### Minimum direct gaps of crystals that contain germanium

Listed below are 8 crystals that contain germanium together with their minimum direct gaps. The values come from r2SCAN+rVV10 calculations performed in VASP. Structural relaxation was carried out beforehand with rev-vdW-DF2, and the resulting structures were used without further change. The mean atomic mass requires no calculation beyond the chemical formula of each crystal.

| crystal | mean atomic mass (u) | minimum direct gap (eV) |
|---|---|---|
| Ge2BiSbSe5 (P3m1) | 96.76 | 0.383 |
| Ge2SbAsSe5 (P3m1) | 81.87 | 0.287 |
| Ge2SeS (P2_1/m) | 64.07 | 1.290 |
| ZnGeSn2O4 (P4mm) | 54.93 | 1.956 |
| GeSnS4 (P-3m1) | 53.26 | 1.328 |
| ZnGe2SnO4 (Cm) | 49.17 | 1.579 |
| Ge3SO6 (Cmcm) | 34.59 | 3.111 |
| MgGeO2 (Cmc2_1) | 32.23 | 2.755 |

The minimum direct gaps range from 0.287 eV for Ge2SbAsSe5 to 3.111 eV for Ge3SO6. The mean atomic masses and minimum direct gaps broadly run against each other: where the mean atomic mass is higher, the minimum direct gap is mostly smaller. A case that does not fit is the comparison of Ge2BiSbSe5 (mean atomic mass 96.76 u, minimum direct gap 0.383 eV) with Ge2SbAsSe5 (mean atomic mass 81.87 u, minimum direct gap 0.287 eV), where the higher mean atomic mass is accompanied by a larger minimum direct gap. Of the crystals in the table, 4 contain oxygen. Their mean minimum direct gap is 2.350 eV, while that of the rest is 0.822 eV. Not every crystal considered here is necessarily one that can be made, and calculations of this kind do not settle the question. Some exist only on paper.